# Table of density, mean nearest-neighbour distance, minimum direct gap and effective electron mass for crystals of space group C2/m that contain fluorine

The table lists the density, mean nearest-neighbour distance, minimum direct gap and effective electron mass of 11 crystals of space group C2/m that contain fluorine, calculated with PBEsol in VASP 6.6.1.

| crystal | density (g/cm³) | mean nearest-neighbour distance (Å) | minimum direct gap (eV) | electron mass (mₑ) |
|---|---|---|---|---|
| Be3CdF8 | 4.404 | 1.72 | 5.19 | 0.614 |
| InPOF5 | 3.769 | 1.76 | 2.94 | 0.587 |
| Ge2OF5 | 4.634 | 1.84 | 3.70 | 0.573 |
| InAsOF5 | 4.216 | 1.86 | 1.55 | 0.480 |
| InSbOF5 | 4.580 | 1.98 | 1.04 | 0.378 |
| Li4AgF5 | 3.931 | 2.00 | 2.79 | 1.040 |
| Mg3CdF8 | 3.915 | 2.00 | 5.17 | 0.561 |
| Mg3HgF8 | 4.829 | 2.01 | 3.34 | 0.648 |
| Zn3CdF8 | 5.105 | 2.04 | 2.98 | 0.424 |
| Sr3CdF8 | 4.790 | 2.41 | 4.98 | 0.636 |
| Sr3PbF8 | 5.297 | 2.50 | 5.33 | 0.794 |

In terms of density, Sr3PbF8 comes top with 5.297 g/cm³ and InPOF5 bottom with 3.769 g/cm³. As a rule, though not always, a higher density comes with a larger mean nearest-neighbour distance. Compare Ge2OF5 and Li4AgF5: the density is higher for Ge2OF5 (4.634 g/cm³ as opposed to 3.931 g/cm³), yet the mean nearest-neighbour distance of Ge2OF5 is smaller, at 1.84 Å against 2.00 Å. The density increases steadily through InPOF5 3.769 g/cm³, InAsOF5 4.216 g/cm³, InSbOF5 4.580 g/cm³, where a single element is exchanged for the next one down the group.

These calculations say nothing about whether every crystal listed can be made, and some of them exist only on paper.